Crystals that contain cobalt, calculated net spin moment per atom and c-axis product of resistivity and mean free path

This table holds calculated net spin moment per atom and c-axis product of resistivity and mean free path for 11 crystals that contain cobalt. The method is PBEsol, and the program is VASP.

```
crystal   structure  net moment per atom (μB)  c-axis product of resistivity and mean free path (×10⁻¹⁶ Ω m²)
CoCu3        I4/mmm                       0.3                                                           7.506
CoCu2        I4/mmm                       0.5                                                           8.697
FeCo2Ni        P3m1                       1.5                                                           8.777
CoCu2Ag        R-3m                       0.4                                                           9.974
Al2CoCu         R3m                       0.2                                                           8.724
MnCoPdPt       P4mm                       1.6                                                          14.223
Al2CoPt      P4/mmm                       0.2                                                          14.042
CoNi2Pd        P3m1                       0.9                                                           8.421
FeCo         P4/nmm                       2.0                                                          11.384
InCoAu2        P3m1                       0.4                                                          13.362
FeCo2Pt       P-6m2                       1.5                                                          12.407
```

No clear link between c-axis product of resistivity and mean free path and net spin moment per atom appears here. The largest c-axis product of resistivity and mean free path belongs to MnCoPdPt (14.223 ×10⁻¹⁶ Ω m²), the smallest to CoCu3 (7.506 ×10⁻¹⁶ Ω m²). The 3 crystals that contain platinum have a mean c-axis product of resistivity and mean free path of 13.557 ×10⁻¹⁶ Ω m². The others average 9.606 ×10⁻¹⁶ Ω m².